The table below lists the minimum direct gap and width of the top valence band of 7 crystals of two elements. All values were calculated with r2SCAN in the unnamed plane-wave code.

```
crystal            minimum direct gap (eV)  top valence band width (eV)
GeO2 (P3_121)                         4.28                          0.2
SiS2 (Ibam)                           3.61                          0.8
Cs2O2 (Immm)                          2.19                          0.7
CdSe (wurtzite)                       1.11                          1.7
Cu3N (Pm-3m)                          0.81                          1.9
RuSi (P2_13)                          0.42                          1.2
BiB (zinc blende)                     0.39                          4.4
```

At 4.28 eV, the minimum direct gap of GeO2 is the largest in this set, while BiB has the smallest minimum direct gap, 0.39 eV. As a general tendency, the minimum direct gap and the width of the top valence band move in opposite directions: crystals whose minimum direct gap is larger usually have a smaller width of the top valence band. Cs2O2 and SiS2 are one counterexample. The minimum direct gap of SiS2 (3.61 eV) is larger than that of Cs2O2 (2.19 eV), but the width of the top valence band of SiS2 (0.8 eV) is larger than that of Cs2O2 (0.7 eV).